# Table of band gap on the k-point mesh and volume per atom for crystals that contain fluorine

We calculated the band gap on the k-point mesh and volume per atom of 18 crystals that contain fluorine with PBE+U, using VASP 6.6.1. The table collects the results. A gap below 0.1 eV counts as zero.

```
crystal     structure  gap on the k-point mesh (eV)  volume per atom (Å³)
LiNi5O5F       P4/mmm                          3.25                   9.3
Fe3OF5           C2/m                          1.99                  12.3
NaCrCu4F12       Cmmm                          0.00                  12.5
NaFe2F7          Cmmm                          3.54                  12.7
SrCoNiF7           C2                          1.64                  12.8
Mn2NiO2F5         P-1                          1.26                  13.1
Na3CrF7            Cm                          2.32                  13.2
K2MgNiF6       P4/mmm                          5.93                  13.3
CrFeAgF6       P4_2nm                          2.06                  14.0
Sr4Mn3F14       P-62m                          3.95                  14.5
Na5CoF8          R-3m                          1.98                  14.8
Mn3As4O6F6      I-43m                          1.47                  15.7
CsFeNiF6         Imma                          3.22                  16.1
KFe2F6           C2/c                          1.73                  16.2
CsNa2CoF5      P4/mbm                          2.97                  16.5
Rb3KCr2F12      P-4m2                          1.92                  18.0
KTlNiF6          Imma                          2.32                  18.1
VTl3F7             Cm                          1.84                  20.5
```

The band gap on the k-point mesh and the volume per atom vary here without any clear connection. LiNi5O5F (band gap on the k-point mesh 3.25 eV) and CsFeNiF6 (band gap on the k-point mesh 3.22 eV) are nearly level in band gap on the k-point mesh. In volume per atom they differ clearly, 9.3 Å³ against 16.1 Å³.